Density and formation energy of crystals of space group C2

Here we have 13 crystals of space group C2, and for each of them the density and formation energy as calculated with SevenNet-0. The calculations were run in SevenNet 0.13.0.

```
crystal,density (g/cm³),formation energy (eV/atom)
Si2GeSnO8,3.19,-2.164
HfTi2O6,3.31,-3.130
SiGe3O8,3.33,-1.951
Al8NiCu3,4.38,-0.264
Ti2Si3Ge,4.76,-0.545
Si3Ge2SnN8,4.84,-0.443
In6BiSbAs2P2,5.48,-0.132
Al8Cu3Ir,5.48,-0.348
Zr2Si3Ge,5.52,-0.579
ScInN2,6.37,-0.848
Hf2Si3Ge,8.63,-0.522
W2MoSiGe5,10.42,-0.116
FePdSnPb3,10.88,0.018
```

There is a tendency here: where the density is higher, the formation energy is mostly higher as well. One exception is ScInN2 compared with Al8NiCu3. Although the density of ScInN2 is higher, at 6.37 g/cm³ against 4.38 g/cm³, its formation energy of -0.848 eV/atom is lower than the -0.264 eV/atom of Al8NiCu3. Hf2Si3Ge and In6BiSbAs2P2 also fail to follow the pattern. The values 8.63 g/cm³ and 5.48 g/cm³ give Hf2Si3Ge the higher density, but Hf2Si3Ge reaches a formation energy of -0.522 eV/atom, which is lower than the -0.132 eV/atom of In6BiSbAs2P2. No crystal in the table exceeds FePdSnPb3 in density, which reaches 10.88 g/cm³ there, and none falls below Si2GeSnO8, at 3.19 g/cm³.